The table below lists the minimum direct gap, mean nearest-neighbour distance and electron affinity of 9 films with (110) faces, all calculated with r2SCAN in VASP.

| crystal | crystal structure | film | minimum direct gap (eV) | mean nearest-neighbour distance (Å) | electron affinity (eV) |
|---|---|---|---|---|---|
| Al2Ga3N5(110) | – | 8 Å, Al at the surface | 0.36 | 1.99 | 4.37 |
| PbSe(110) | rock salt | 8.6 Å | 1.47 | 2.86 | 3.43 |
| CdSe(110) | zinc blende | 10.8 Å | 1.64 | 2.62 | 4.31 |
| GaCuTe2(110) | I-42d | 4.2 Å | 1.65 | 2.53 | 3.66 |
| LiMgAs(110) | half-Heusler | 8.8 Å | 2.02 | 2.60 | 2.72 |
| AgGaS2(110) | I-42d | 8.0 Å | 2.23 | 2.30 | 4.05 |
| Nb2O5(110) | C2/m | 3.7 Å | 3.12 | 1.84 | 4.05 |
| CsTlICl(110) | P4mm | 3.4 Å | 3.28 | 3.15 | 1.84 |
| Rb2SiF6(110) | Fm-3m | 8.9 Å | 7.63 | 1.97 | 0.89 |

The minimum direct gap ranges from 0.36 eV for Al2Ga3N5(110) up to 7.63 eV for Rb2SiF6(110). There is a tendency, rather than a strict rule, for a larger electron affinity to accompany a smaller minimum direct gap. Compare AgGaS2(110) with PbSe(110). The electron affinity is 4.05 eV for AgGaS2(110) and 3.43 eV for PbSe(110), so AgGaS2(110) has the larger electron affinity, but its minimum direct gap is larger: 2.23 eV against 1.47 eV. Nb2O5(110) also departs from the pattern when set against LiMgAs(110): its electron affinity is larger (4.05 eV against 2.72 eV), yet its minimum direct gap is larger (3.12 eV against 2.02 eV).